## Crystals of space group I4/mcm and their calculated mean nearest-neighbour distance, formation energy, band gap and density

The following values of mean nearest-neighbour distance, formation energy, band gap and density were obtained from r2SCAN calculations in GPAW 26.7.0 for 10 crystals of space group I4/mcm.

```
crystal	mean nearest-neighbour distance (Å)	formation energy (eV/atom)	band gap (eV)	density (g/cm³)
Al2Pt	2.630	-0.696	0.00	8.5
FeSn2	2.763	0.139	0.00	8.4
SrPbO3	2.243	-1.913	0.44	7.7
SrHfO3	2.186	-3.639	4.66	7.6
Zr2Ni	2.707	-0.319	0.00	7.3
GaAgTe2	2.806	-0.132	0.00	6.7
YTlSe2	2.939	-1.369	1.61	6.3
SrTiO3	2.104	-3.436	2.33	5.1
LiGaTe2	2.824	-0.627	0.34	5.1
KBrF4	2.059	-1.748	3.71	3.1
```

Crystals with a larger band gap tend to have a lower formation energy. An exception is found in YTlSe2 and SrPbO3: although the band gap of YTlSe2 is larger (1.61 eV against 0.44 eV), its formation energy is higher than that of SrPbO3 (-1.369 eV/atom against -1.913 eV/atom). Separating the 3 crystals that contain strontium from the rest gives a mean band gap of 2.48 eV for the former and 0.81 eV for the latter.